# Crystals of space group P3m1: minimum direct gap and formation energy

Listed here are 9 crystals of space group P3m1 with their minimum direct gap and formation energy. I obtained every value from PBEsol calculations run in Quantum ESPRESSO.

| crystal | minimum direct gap (eV) | formation energy (eV/atom) |
|---|---|---|
| AgSbSe2 | 0.458 | −0.044 |
| Al2InSbAs2 | 0.271 | −0.243 |
| Ga5In3N8 | 0.172 | −0.328 |
| BeHgS2 | 0.715 | −0.501 |
| HfZnN2 | 2.528 | −1.120 |
| Al7InN8 | 1.432 | −1.267 |
| YSc2Al3N6 | 1.278 | −1.552 |
| ZrHfSnPb3O9 | 2.988 | −2.230 |
| CsNaSnF6 | 5.240 | −2.675 |

On the whole, the formation energy falls as the minimum direct gap rises, though not for every pair. AgSbSe2 and Ga5In3N8 go against this: AgSbSe2 has the larger minimum direct gap of the two (0.458 eV against 0.172 eV), yet its formation energy is higher (−0.044 eV/atom against −0.328 eV/atom). I see the same kind of exception when comparing HfZnN2 with YSc2Al3N6. The minimum direct gap of HfZnN2 is larger, 2.528 eV against 1.278 eV, yet the formation energy of HfZnN2 is higher, −1.120 eV/atom against −1.552 eV/atom for YSc2Al3N6. AgSbSe2 has the highest formation energy in the table, at −0.044 eV/atom, and CsNaSnF6 the lowest, at −2.675 eV/atom.